Longitudinal speed of sound, transverse speed of sound, mean nearest-neighbour distance and Poisson's ratio of crystals with the zinc-blende structure

The table holds calculated longitudinal speed of sound, transverse speed of sound, mean nearest-neighbour distance and Poisson's ratio for 9 crystals with the zinc-blende structure. The method was RPBE, and the program was SIESTA 5.4.2.

| crystal | longitudinal speed of sound (km/s) | transverse speed of sound (km/s) | mean nearest-neighbour distance (Å) | Poisson's ratio |
|---|---|---|---|---|
| WC | 4.9 | 1.52 | 2.04 | 0.4476 |
| TiC | 7.7 | 3.33 | 2.06 | 0.3834 |
| CdSe | 3.4 | 1.66 | 2.71 | 0.3440 |
| CdS | 3.9 | 1.97 | 2.61 | 0.3334 |
| CdTe | 2.9 | 1.45 | 2.93 | 0.3290 |
| MgTe | 3.9 | 1.98 | 2.86 | 0.3203 |
| HfN | 5.3 | 2.81 | 2.14 | 0.3077 |
| ZnTe | 3.7 | 2.07 | 2.71 | 0.2797 |
| SnC | 5.8 | 3.56 | 2.23 | 0.2048 |

Sort the crystals by longitudinal speed of sound. The mean nearest-neighbour distance then mostly falls. So a higher longitudinal speed of sound tends to mean a smaller mean nearest-neighbour distance. SnC has a higher longitudinal speed of sound than WC (5.8 km/s against 4.9 km/s). Yet its mean nearest-neighbour distance is larger: 2.23 Å against 2.04 Å.